# Crystals that contain molybdenum compared by elastic constant C11 and elastic constant C12

We calculated the elastic constant C11 and elastic constant C12 of 13 crystals that contain molybdenum with PET-MAD-S 1.6, using UPET, and collected the results in the table below.

| crystal | structure | C11 (GPa) | C12 (GPa) |
|---|---|---|---|
| VMoC2 | P4/mmm | 440.72 | 262.8 |
| NbV2Mo2C5 | I4/mmm | 425.91 | 252.8 |
| Zr2NbMo2C5 | I4/mmm | 413.84 | 234.5 |
| TaWMoC2 | R3m | 413.30 | 175.8 |
| Mo2P2O | R-3m | 182.87 | 175.7 |
| HfWMoC2 | R3m | 405.81 | 142.7 |
| TiMoN2 | P3m1 | 287.86 | 134.5 |
| ZrMoSiC | R3m | 291.88 | 124.2 |
| Ti3W2MoSi3 | I4mm | 257.97 | 117.7 |
| Nb7Mo | Pm-3 | 224.46 | 95.0 |
| VMoSe5 | I4mm | 77.23 | 81.1 |
| Ba3TiMoO8 | R3m | 68.22 | 69.3 |
| Sr2WMoO8 | I-4 | 123.04 | 65.2 |

There is a tendency for a higher elastic constant C11 to come with a higher elastic constant C12, with some exceptions. For ZrMoSiC against Mo2P2O it works the other way: the higher elastic constant C11 belongs to ZrMoSiC (291.88 GPa against 182.87 GPa), but the elastic constant C12 of ZrMoSiC is lower (124.2 GPa against 175.7 GPa). Of all the crystals listed, VMoC2 has the highest elastic constant C12 at 262.8 GPa, while Sr2WMoO8 has the lowest at 65.2 GPa. The elastic constant C11 barely differs between Zr2NbMo2C5 (413.84 GPa) and HfWMoC2 (405.81 GPa), yet the elastic constant C12 is 234.5 GPa for the first and 142.7 GPa for the second.